The change in volume per atom and distance to the site's neighbours listed here for 12 sulfur-doped crystals are calculated values (PBE, VASP 6.6.1).

| crystal | crystal structure | defect | change in volume (%) | mean distance to neighbours (Å) |
|---|---|---|---|---|
| CaHCl | P6_3/mmc | S-doped, cell of 24 atoms | -0.8 | 2.964 |
| AlIn2Sb3 | I-4m2 | S-doped, cell of 30 atoms | -1.1 | 2.720 |
| In4AsP3 | Amm2 | S-doped, cell of 32 atoms | 0.5 | 2.667 |
| AgCl | rock salt | S-doped, cell of 32 atoms | 1.0 | 2.548 |
| Al3InAs4 | P-43m | S-doped, cell of 32 atoms | -0.1 | 2.533 |
| TiWPC | P-6m2 | S-doped, cell of 32 atoms | 0.1 | 2.517 |
| Mg2PCl | R3m | S-doped, cell of 28 atoms | -0.7 | 2.498 |
| Y3Sc2Al2N7 | R3m | S-doped, cell of 42 atoms | 2.7 | 2.498 |
| Sc2InN3 | P-3m1 | S-doped, cell of 24 atoms | 4.4 | 2.483 |
| Al6C3N2 | R-3m | S-doped, cell of 33 atoms | 3.4 | 2.332 |
| Mg2Zn3O5 | R3m | S-doped, cell of 30 atoms | 3.8 | 2.295 |
| SiGe3N4O2 | P1 | S-doped, cell of 30 atoms | 3.2 | 2.292 |

The largest change in volume per atom belongs to S-doped Sc2InN3, at 4.4 %, and the smallest change in volume per atom to S-doped AlIn2Sb3, at -1.1 %. In this table, a larger distance to the site's neighbours usually comes with a smaller change in volume per atom. An exception: S-doped AgCl has a larger distance to the site's neighbours than S-doped Mg2PCl (2.548 Å against 2.498 Å), yet its change in volume per atom is larger (1.0 % against -0.7 %). The same deviation occurs for S-doped Sc2InN3 and S-doped SiGe3N4O2. With 2.483 Å against 2.292 Å, S-doped Sc2InN3 has the larger distance to the site's neighbours, yet its change in volume per atom of 4.4 % is larger than the 3.2 % of S-doped SiGe3N4O2.